Effective electron mass and density across crystals of space group P-4m2

The effective electron mass and density in this table came from SCAN calculations run in VASP 6.6.1, one for each of the 14 crystals of space group P-4m2.

```
crystal,electron mass (mₑ),density (g/cm³)
K3NaTe2,0.29,2.6
NaMgCuTe2,0.15,4.4
NaCdCuTe2,0.08,5.4
ScBN2,0.65,3.6
ZnBeS2,0.41,3.4
KNa3Te2,0.25,2.9
InAlSb2,0.05,5.0
AlIn5P6,0.10,4.4
HfSnO4,0.31,8.9
InBN2,0.18,6.4
HfGeO4,0.29,8.4
Sc2Au2GeSn,0.60,8.9
Y2AlInN4,0.20,5.2
Al3InSb4,0.15,4.6
```

ScBN2 stood out with the largest effective electron mass of the set, 0.65 mₑ, and InAlSb2 with the smallest effective electron mass, 0.05 mₑ. Knowing the effective electron mass of a crystal in this set told us little about its density. Among the 5 crystals that contain indium, the average effective electron mass was 0.14 mₑ, against 0.34 mₑ among all the others.

The calculations said nothing about whether all of these crystals can be made. A few of them exist only on paper.